## Table of calculated mean nearest-neighbour distance and maximum atomic spin moment for films that contain nickel

For 8 films that contain nickel, the mean nearest-neighbour distance and maximum atomic spin moment were calculated with PBE using VASP 6.6.1. The results are collected in the following table.

```
crystal         crystal structure                     film  mean nearest-neighbour distance (Å)  max. spin moment of an atom (μB)
Fe3Ni3Pt2(111)                  –   9 Å, Ni at the surface                                2.524                             2.865
FeCoNi(11-20)                P3m1                   10.0 Å                                2.386                             2.822
CoNi3Pt2(100)                C2/m                    6.4 Å                                2.532                             2.004
CoNiCu(110)                  I4mm                    8.8 Å                                2.436                             1.878
AlCoNi(110)          half-Heusler                    7.8 Å                                2.320                             1.314
Ni5Pd(100)                   C2/m                   18.6 Å                                2.491                             0.768
NiRhIr(0001)                    –  13 Å, Rh at the surface                                2.572                             0.633
NiAg(11-20)               WC type                    8.2 Å                                2.500                             0.500
```

In this table, the maximum atomic spin moment shows no clear dependence on the mean nearest-neighbour distance. No crystal in the table exceeds the maximum atomic spin moment of Fe3Ni3Pt2(111), which is 2.865 μB, and none falls below that of NiAg(11-20), which is 0.500 μB. Dividing the table into the 4 crystals that contain cobalt and the remainder gives mean maximum atomic spin moments of 2.005 μB and 1.192 μB, respectively.